We calculate the maximum shift of a host atom, outward shift of the neighbours and defect formation energy of 8 point defects in crystals that contain sulfur with PBE+D3(BJ), using the unnamed code, and collect the values in the table below.

\begin{tabular}{lrrrrr}
\hline
crystal & crystal structure & defect & max. shift of a host atom (Å) & mean outward shift of neighbours (Å) & defect formation energy (eV) \\
\hline
SiGe2SnSe4S4 & Pm & S vacancy (next to 1 Ge and 2 Si), cell of 23 atoms & 0.490 & 0.117 & 1.27 \\
VWSeS3 & P3m1 & V vacancy, cell of 23 atoms & 0.117 & 0.087 & 5.39 \\
NbSeS & P6\_3mc & Se-on-S antisite, cell of 24 atoms & 0.078 & 0.070 & 0.47 \\
TiReMo2S8 & Pmm2 & Ti-on-Mo antisite (site 1 of 2), cell of 24 atoms & 0.019 & -0.005 & -2.25 \\
TaMo3Se2S6 & Pm & S vacancy (site 5 of 6), cell of 23 atoms & 0.062 & -0.017 & 3.59 \\
ReMo3S8 & Pmm2 & S vacancy (site 1 of 4), cell of 23 atoms & 0.039 & -0.019 & 3.23 \\
VW3S8 & Pmm2 & S vacancy (site 4 of 4), cell of 23 atoms & 0.055 & -0.035 & 3.51 \\
Zr3Se4S2 & P-3m1 & Se-on-Zr antisite (next to 6 Se), cell of 36 atoms & 0.037 & -0.037 & 4.85 \\
\hline
\end{tabular}

The table shows a general tendency for the maximum shift of a host atom to increase along with the outward shift of the neighbours, although not in every case. The tendency does not hold for the Ti-on-Mo antisite in TiReMo2S8 and the S vacancy in VW3S8. With −0.005 Å against −0.035 Å, the Ti-on-Mo antisite in TiReMo2S8 has the larger outward shift of the neighbours, yet its maximum shift of a host atom is smaller: 0.019 Å against 0.055 Å.

The S vacancy in SiGe2SnSe4S4 has the largest outward shift of the neighbours in the table, 0.117 Å, and the Se-on-Zr antisite in Zr3Se4S2 has the smallest, −0.037 Å. The mean outward shift of the neighbours is 0.044 Å among the 5 crystals that contain selenium and −0.020 Å among the others.

The defects are neutral, and their energies refer to atoms exchanged with the pure elements.